### Substitution energy and density of states near the Fermi level for a set of silicon-doped crystals that contain arsenic

All values in the table are calculated. They cover the substitution energy and density of states near the Fermi level of 7 silicon-doped crystals that contain arsenic and come from r2SCAN runs in the unnamed plane-wave code.

| crystal | crystal structure | defect | substitution energy (eV) | DOS within 0.4 eV of the Fermi level (states/eV per atom) |
|---|---|---|---|---|
| TaNbAsP | Imm2 | Si-doped, cell of 36 atoms | 1.0 | 0.224 |
| Ga2SbAs | R3m | Si-doped, cell of 28 atoms | 1.2 | 0.124 |
| AlAs | rock salt | Si-doped, cell of 32 atoms | 1.1 | 0.323 |
| In8As5N3 | I-4m2 | Si-doped, cell of 32 atoms | 1.6 | 0.199 |
| ZrAs | P6_3/mmc | Si-doped, cell of 32 atoms | 0.9 | 0.342 |
| InAs | rock salt | Si-doped, cell of 32 atoms | 1.3 | 0.520 |
| Th4AsP3 | Im-3m | Si-doped, cell of 32 atoms | 1.8 | 0.655 |

We see no obvious link between density of states near the Fermi level and substitution energy in this set. Si-doped Th4AsP3 has the highest density of states near the Fermi level in the table (0.655 states/eV per atom), and Si-doped Ga2SbAs the lowest density of states near the Fermi level (0.124 states/eV per atom).

The energies are for neutral defects, taking the pure elements as the source and sink of atoms.